### The mean nearest-neighbour distance and ionisation energy of films that contain fluorine

My calculations with PBEsol+D3(BJ) in SIESTA 5.4.2 gave the mean nearest-neighbour distance and ionisation energy of the 10 films that contain fluorine shown in the table.

| crystal | crystal structure | film | mean nearest-neighbour distance (Å) | ionisation energy (eV) |
|---|---|---|---|---|
| KSbF6(001) | Fm-3m | 4.5 Å | 2.0087 | 9.1 |
| ZnHgF4(100) | Cmmm | 10.5 Å | 2.0755 | 7.4 |
| LaAgF4(11-20) | R-3m | 4.1 Å | 2.2123 | 6.7 |
| LuOF(0001) | R-3m | 12.4 Å | 2.2450 | 6.5 |
| RbLaF4(11-20) | R-3m | 6.2 Å | 2.3809 | 6.7 |
| LaOF(0001) | R-3m | 13.4 Å | 2.4322 | 5.6 |
| SrF2(111) | fluorite | 10.0 Å | 2.4692 | 7.4 |
| RbAgF2(001) | – | 11 Å, Ag at the surface | 2.4767 | 6.3 |
| RbKF2(001) | – | 11 Å, K at the surface | 2.6607 | 5.8 |
| RbF(001) | rock salt | 16.8 Å | 2.7435 | 5.4 |

I found the largest mean nearest-neighbour distance for RbF(001), at 2.7435 Å, while the smallest belongs to KSbF6(001), at 2.0087 Å. In general I found that a larger mean nearest-neighbour distance goes together with a lower ionisation energy, but not in every case. An example that breaks the pattern is SrF2(111) compared with LuOF(0001). Its mean nearest-neighbour distance (2.4692 Å) is larger than that of LuOF(0001) (2.2450 Å), and still its ionisation energy (7.4 eV) is higher than the 6.5 eV of LuOF(0001). RbAgF2(001) is another exception: its mean nearest-neighbour distance is larger than that of LaOF(0001) (2.4767 Å against 2.4322 Å), but its ionisation energy is higher (6.3 eV against 5.6 eV).